Calculated energy above the bulk and density of states near the Fermi level for sheets that contain tin

For 12 sheets that contain tin, the energy above the bulk and density of states near the Fermi level were calculated with PBE+D3(BJ), using VASP, and are collected in the following table.

```
crystal             form  energy above the bulk (J/m²)  DOS within 0.2 eV of the Fermi level (states/eV per atom)
Sn3TeSe3S2      2 layers                          0.35                                                       0.10
TaSn2Se3S3      2 layers                          0.39                                                       0.21
NbSn2Se2S4  single layer                          0.36                                                       0.21
TiSnSe4         2 layers                          0.43                                                       0.22
TiSn2Se5S   single layer                          0.40                                                       0.23
SnTeSe          2 layers                          0.46                                                       0.31
CdGe2SnTe2      2 layers                          0.66                                                       0.35
MgSnI2O2    single layer                          0.39                                                       0.37
NbSnS4          4 layers                          0.45                                                       0.43
HgSnSe3         2 layers                          0.41                                                       0.43
Mo3SnTe8        2 layers                          0.59                                                       0.47
WMo2SnTe8       2 layers                          0.59                                                       0.47
```

Where the density of states near the Fermi level is higher, the energy above the bulk is mostly higher too. An exception is seen with MgSnI2O2 and TiSnSe4: MgSnI2O2 has the higher density of states near the Fermi level (0.37 states/eV per atom against 0.22 states/eV per atom), yet its energy above the bulk (0.39 J/m²) is lower than that of TiSnSe4 (0.43 J/m²). The 7 crystals that contain selenium have a mean density of states near the Fermi level of 0.24 states/eV per atom, and the others one of 0.42 states/eV per atom.